This data set lists the maximum zone-centre phonon frequency without LO shift, Fermi velocity and volume per atom of 11 crystals of two elements. All values were calculated with PBEsol in the unnamed plane-wave code.

| crystal | structure | max. phonon at Γ, no LO shift (cm⁻¹) | mean Fermi velocity (×10⁵ m/s) | volume per atom (Å³) |
|---|---|---|---|---|
| YSn3 | Fm-3m | 107.69 | 6.13 | 26.6 |
| TaPd3 | I4/mmm | 218.04 | 5.34 | 14.9 |
| Cu2Ir | I4/mmm | 243.88 | 3.77 | 12.4 |
| TiNi | CsCl type | 212.52 | 3.45 | 13.1 |
| AgMo | R-3m | 203.30 | 5.92 | 15.8 |
| Al2Sn | antifluorite | 186.12 | 8.00 | 24.1 |
| AlAs | rock salt | 194.55 | 7.57 | 18.0 |
| Pd2Si | antifluorite | 325.11 | 5.60 | 15.1 |
| TaW2 | Fmmm | 194.16 | 7.98 | 16.2 |
| PaIr3 | Cu3Au type | 173.02 | 6.36 | 16.5 |
| TiGe3 | I4/mmm | 215.79 | 4.63 | 16.5 |

Al2Sn has the highest Fermi velocity of all entries, at 8.00 ×10⁵ m/s. At the other end is TiNi, with 3.45 ×10⁵ m/s. Crystals with a larger volume per atom generally also have a higher Fermi velocity, although the pattern is not without exceptions. The trend does not hold for YSn3 and TaW2. Although YSn3 has the larger volume per atom of the two (26.6 Å³ versus 16.2 Å³), its Fermi velocity of 6.13 ×10⁵ m/s is lower than that of TaW2 (7.98 ×10⁵ m/s). TaW2 (16.2 Å³) and TiGe3 (16.5 Å³) are almost matched in volume per atom, yet their Fermi velocity differs noticeably, at 7.98 ×10⁵ m/s and 4.63 ×10⁵ m/s respectively.